Listed are 9 indium-doped crystals together with their distance to the site's neighbours and change in volume per atom. The values were calculated in SevenNet 0.13.0 with SevenNet-0.

| crystal | crystal structure | defect | mean distance to neighbours (Å) | change in volume (%) |
|---|---|---|---|---|
| TiRuO4 | Cmmm | In-doped, cell of 24 atoms | 2.147 | 3.0 |
| TiO2 | Pnnm | In-doped, −1.2% biaxial strain in the (100) plane, cell of 24 atoms | 2.126 | 2.2 |
| Al3GaO6 | R3 | In-doped, cell of 40 atoms | 2.149 | 1.9 |
| SiGe9 | R3m | In-doped, cell of 40 atoms | 2.605 | 1.8 |
| GaAs | wurtzite | In-doped, cell of 36 atoms | 2.623 | 1.2 |
| AlAs | zinc blende | In-doped, cell of 54 atoms | 2.624 | 0.8 |
| Tl | hcp | In-doped, −1% biaxial strain in the (0001) plane, cell of 36 atoms | 3.484 | -0.3 |
| Li5Tl2 | R-3m | In-doped, cell of 28 atoms | 3.062 | -0.3 |
| Sn3Te2S | P-3m1 | In-doped, cell of 24 atoms | 3.171 | -0.4 |

The change in volume per atom ranges from -0.4 % for In-doped Sn3Te2S to 3.0 % for In-doped TiRuO4. The distance to the site's neighbours and the change in volume per atom tend to move in opposite directions: where the distance to the site's neighbours is larger, the change in volume per atom is mostly smaller. One departure from this pattern concerns In-doped TiRuO4 and In-doped TiO2. The distance to the site's neighbours of In-doped TiRuO4 is larger (2.147 Å against 2.126 Å), while its change in volume per atom is larger (3.0 % against 2.2 %).